We calculated the bulk modulus, volume per atom and Debye temperature of 15 crystals of three elements with PET-OMat-S as implemented in UPET 0.3.1, and the values are collected in the table.

| crystal | bulk modulus (GPa) | volume per atom (Å³) | elastic Debye temperature (K) |
|---|---|---|---|
| Tl2GeTe (I-42d) | 28.2 | 36.9 | 142 |
| Mg2SeS (P-4m2) | 49.4 | 25.0 | 290 |
| Si3GeSn2 (Imm2) | 57.7 | 25.7 | 293 |
| MnPtS2 (C2/m) | 76.0 | 18.1 | 213 |
| Al3BAs4 (P-43m) | 76.2 | 21.0 | 426 |
| AlInS3 (R3c) | 79.6 | 19.9 | 363 |
| Ir3TeSe5 (Cm) | 90.2 | 20.9 | 259 |
| MoP2O8 (Pnnm) | 91.5 | 13.9 | 477 |
| Ti2SnB (P6_3/mmc) | 115.5 | 16.2 | 475 |
| Al2CoNi (Pmma) | 164.5 | 11.8 | 417 |
| TiV2W (Heusler) | 172.7 | 14.9 | 258 |
| CoNiPd2 (P3m1) | 173.6 | 13.3 | 341 |
| MgCrN2 (P6_3/mmc) | 240.4 | 8.6 | 972 |
| WMo5N6 (C2/m) | 347.8 | 10.1 | 701 |
| W3Mo5N8 (C2/m) | 349.6 | 10.1 | 661 |

A tendency was seen for the volume per atom to be smaller in crystals with a higher bulk modulus. The trend was broken by Ir3TeSe5 and MnPtS2: although the bulk modulus was higher for Ir3TeSe5 (90.2 GPa) than for MnPtS2 (76.0 GPa), the volume per atom of Ir3TeSe5 was larger, at 20.9 Å³ against 18.1 Å³. For the 3 crystals that contain nitrogen, the bulk modulus averaged 312.6 GPa. The other crystals averaged 97.9 GPa. Among these crystals, the bulk modulus reached its maximum of 349.6 GPa for W3Mo5N8 and its minimum of 28.2 GPa for Tl2GeTe.